### The Fermi velocity, volume per atom and density of crystals of two elements

For 13 crystals of two elements, the table gives the Fermi velocity, volume per atom and density. These are calculated values, obtained with SCAN+rVV10 in VASP 6.6.1.

```
crystal	structure	mean Fermi velocity (×10⁵ m/s)	volume per atom (Å³)	density (g/cm³)
KO2	I4/mmm	1.296	15.81	2.490
FeS	rock salt	2.247	15.30	4.770
CdSe	rock salt	3.317	22.74	6.989
AgPt2	I4/mmm	3.591	15.35	17.954
AuPt2	I4/mmm	4.008	15.44	21.050
TiAl	P4/mmm	4.166	15.97	3.892
FePt	P4/mmm	5.737	13.40	15.549
CoGe2	fluorite	6.547	14.30	7.902
GeSe	CsCl type	7.924	20.22	6.226
CoSi2	fluorite	7.924	12.38	5.148
WMo	Cmmm	8.345	15.58	14.906
MnAu3	Cu3Au type	8.366	16.50	16.247
Pt2Si	I4/mmm	10.540	14.89	15.553
```

The volume per atom spans from 12.38 Å³ for CoSi2 to 22.74 Å³ for CdSe. In this table there is no clear relation between the Fermi velocity and the volume per atom.